For 9 crystals of three elements we calculated the bulk modulus, maximum zone-centre phonon frequency without LO shift and Poisson's ratio with SevenNet-l3i5, using SevenNet, and the results are collected in the following table.

| crystal | bulk modulus (GPa) | max. phonon at Γ, no LO shift (cm⁻¹) | Poisson's ratio |
|---|---|---|---|
| CdHg4Te5 (I-4m2) | 33.63 | 134 | 0.3403 |
| CdPtCl6 (R-3) | 29.44 | 323 | 0.3282 |
| NbAlW2 (Heusler) | 279.87 | 331 | 0.3839 |
| Ta3Si5Ge (C2) | 160.80 | 375 | 0.2832 |
| LaCo3Si2 (P6/mmm) | 150.90 | 376 | 0.3090 |
| CoNiB (Ima2) | 257.75 | 531 | 0.3251 |
| NbAlO4 (I-4m2) | 170.31 | 646 | 0.3477 |
| YNbO4 (Imm2) | 94.66 | 854 | 0.4136 |
| ZnSiO3 (Cm) | 67.65 | 945 | 0.2964 |

The Poisson's ratio does not follow the bulk modulus in any obvious direction for this set. The highest Poisson's ratio belongs to YNbO4 (0.4136). The lowest Poisson's ratio belongs to Ta3Si5Ge (0.2832). The mean Poisson's ratio is 0.3817 for the 3 crystals that contain niobium and 0.3137 for those that do not.